### Band gap, lattice parameter a and density across a set of crystals of space group P2_13 that contain sulfur

The following table summarises calculated band gap, lattice parameter a and density for 7 crystals of space group P2_13 that contain sulfur, obtained with LDA in GPAW. Unlike the other columns, the mean atomic mass does not come from the calculations. It is fixed by the formula of each crystal. With LDA, calculated band gaps tend to come out smaller than measured band gaps.

```
crystal  band gap (eV)  a (Å)  density (g/cm³)  mean atomic mass (u)
PdSbS             0.00   6.11              7.6                    87
IrSbS             1.23   5.98             10.8                   115
PdAsS             0.00   5.88              7.0                    71
SnSO              0.29   5.67              6.1                    56
ZrSO              2.29   5.62              5.2                    46
NiAsS             0.00   5.56              6.4                    55
CoAsS             0.86   5.46              6.8                    55
```

Sorting the crystals by mean atomic mass reveals a general tendency for the lattice parameter a to be larger where the mean atomic mass is higher. A counterexample is provided by CoAsS, whose mean atomic mass of 55 u is higher than the 46 u of ZrSO, while its lattice parameter a of 5.46 Å is smaller than that of ZrSO, which is 5.62 Å. For the 3 crystals that contain arsenic, the lattice parameter a averages 5.63 Å. The remaining entries average 5.85 Å. Of the crystals listed, PdSbS has the largest lattice parameter a (6.11 Å), while the smallest lattice parameter a belongs to CoAsS (5.46 Å).